Crystals of space group I4/mcm: transverse speed of sound, elastic constant C12 and Young's modulus

In this section we look at 8 crystals of space group I4/mcm, whose transverse speed of sound, elastic constant C12 and Young's modulus were calculated with SevenNet-l3i5 in SevenNet and are given in the table below.

| crystal | transverse speed of sound (km/s) | C12 (GPa) | Young's modulus (GPa) |
|---|---|---|---|
| MnSi2 | 3.7 | 133.6 | 176 |
| Al5Co | 3.1 | 75.3 | 91 |
| Al5Ni | 3.0 | 75.7 | 82 |
| WAs2 | 2.2 | 141.8 | 143 |
| Ba3HfO5 | 2.1 | 24.9 | 74 |
| In2Ni | 1.6 | 70.2 | 62 |
| RbO3 | 1.6 | 6.8 | 18 |
| FePb2 | 0.9 | 62.7 | 30 |

On the whole, crystals with a higher Young's modulus also tend to have a higher elastic constant C12, although the trend is not without exceptions. The tendency does not hold for MnSi2 and WAs2. With a higher Young's modulus (176 GPa against 143 GPa), MnSi2 still has a lower elastic constant C12 (133.6 GPa against 141.8 GPa). The elastic constant C12 is highest for WAs2, where it reaches 141.8 GPa, and lowest for RbO3, where it comes to 6.8 GPa.